Calculated density of states near the Fermi level and volume per atom for 8 crystals of space group P-31m are tabulated here. Method: r2SCAN+rVV10, program: the unnamed code. The mean atomic mass follows directly from the formula and is not a calculated value.

```
crystal	DOS within 0.2 eV of the Fermi level (states/eV per atom)	mean atomic mass (u)	volume per atom (Å³)
Cr2N	1.0	39.3	9.417
Mn2N	0.4	41.3	9.877
Co7Ni2	0.9	58.9	10.568
Ni2Cu7	0.5	62.5	11.019
Mo2N	0.6	68.6	12.115
Ge2Te3	0.4	105.6	29.530
W2N	0.5	127.2	12.181
Ni2Ir7	1.2	162.5	13.408
```

In most cases a higher mean atomic mass comes with a larger volume per atom. The comparison between W2N and Ge2Te3 breaks the pattern. The mean atomic mass is 127.2 u for W2N and 105.6 u for Ge2Te3, but the volume per atom of W2N, 12.181 Å³, is smaller than the 29.530 Å³ found for Ge2Te3. Ge2Te3 has the largest volume per atom (29.530 Å³), Cr2N the smallest (9.417 Å³).